I have now computed effective electron mass and minimum direct gap for 16 crystals that contain aluminium with SCAN, running VASP, and the results are collected in the following table. Mean atomic masses follow from the formulas alone. They are not output of the calculations.

| crystal | structure | electron mass (mₑ) | mean atomic mass (u) | minimum direct gap (eV) |
|---|---|---|---|---|
| Al3GaSb4 | P-4m2 | 0.146 | 79.7 | 1.04 |
| AlAuAsI | R3m | 0.150 | 106.4 | 1.36 |
| Al4SbAs3 | P-43m | 0.190 | 56.8 | 1.01 |
| InAlN2 | R-3m | 0.201 | 42.5 | 2.85 |
| Al4Sb3As | I-42m | 0.224 | 68.5 | 1.30 |
| Al4As3P | P-43m | 0.303 | 45.5 | 1.65 |
| Al3SbAs2 | P3m1 | 0.330 | 58.8 | 1.09 |
| YAlN2 | R-3m | 0.337 | 36.0 | 2.51 |
| SrAl2SnO6 | I-42m | 0.367 | 35.6 | 1.39 |
| LaMgAlO4 | I4mm | 0.386 | 36.3 | 3.48 |
| KAlSiO4 | P6_3 | 0.496 | 22.6 | 5.26 |
| HfAl2PbO6 | P4/mmm | 0.522 | 53.6 | 3.41 |
| YAlO3 | R32 | 0.547 | 32.8 | 4.91 |
| ZrAl2PbO6 | R32 | 1.290 | 44.8 | 3.13 |
| SrTiAl2O6 | I-42m | 1.401 | 28.5 | 1.93 |
| Sc2AlGaN4 | I-4 | 1.816 | 30.3 | 3.29 |

I find the largest effective electron mass for Sc2AlGaN4, at 1.816 mₑ, and the smallest effective electron mass for Al3GaSb4, at 0.146 mₑ. On the whole, a smaller effective electron mass is mostly found in the crystals whose mean atomic mass is higher. I note an exception in HfAl2PbO6 compared with YAlN2: its mean atomic mass is higher (53.6 u versus 36.0 u), while its effective electron mass is larger (0.522 mₑ versus 0.337 mₑ). I also found ZrAl2PbO6 and SrAl2SnO6 to go against the trend. The mean atomic mass of ZrAl2PbO6 is higher, at 44.8 u compared with 35.6 u for SrAl2SnO6, but its effective electron mass is larger, at 1.290 mₑ against 0.367 mₑ. The 5 crystals that contain arsenic have a mean effective electron mass of 0.239 mₑ, while the others average 0.683 mₑ. The mean atomic mass of Al4As3P, 45.5 u, is close to that of ZrAl2PbO6, 44.8 u. The effective electron mass is not, since I get 0.303 mₑ and 1.290 mₑ.

Calculations of this kind do not show whether all of these crystals can be made, and some of them exist only on paper.